For 6 crystals that contain boron, estimated Vickers hardness, basal-plane phonon-limited electron mobility at 300 K, minimum direct gap and c-axis phonon-limited hole mobility at 300 K were calculated with PBEsol in Quantum ESPRESSO, and the table gives the results. Mobilities combine HSE06 bands (VASP) with GGA electron–phonon couplings (Quantum ESPRESSO).

| crystal | structure | estimated Vickers hardness (GPa) | basal-plane phonon-limited electron mobility at 300 K (cm²/(V s)) | minimum direct gap (eV) | c-axis phonon-limited hole mobility at 300 K (cm²/(V s)) |
|---|---|---|---|---|---|
| AlB2N3 | I-4m2 | 33.49 | 492.57 | 3.46 | 66.5 |
| GaB2PN2 | I-4m2 | 24.74 | 344.36 | 0.81 | 141.9 |
| AlGa2BN4 | P-42m | 21.14 | 859.16 | 2.88 | 70.2 |
| AlB2P3 | I-4m2 | 13.93 | 352.52 | 0.58 | 539.2 |
| AlBP2 | R3m | 10.90 | 392.82 | 1.45 | 86.6 |
| AlBAs2 | R3m | 9.04 | 353.07 | 0.55 | 196.6 |

The largest minimum direct gap is that of AlB2N3, at 3.46 eV, and the smallest is that of AlBAs2, at 0.55 eV. Where the c-axis phonon-limited hole mobility at 300 K is higher, the minimum direct gap is mostly smaller.

An exception is AlB2P3. Its c-axis phonon-limited hole mobility at 300 K, 539.2 cm²/(V s), is higher than that of AlBAs2, 196.6 cm²/(V s), but its minimum direct gap, 0.58 eV, is larger than the 0.55 eV of AlBAs2. The minimum direct gap averages 2.38 eV among the 3 crystals that contain nitrogen and 0.86 eV among the rest.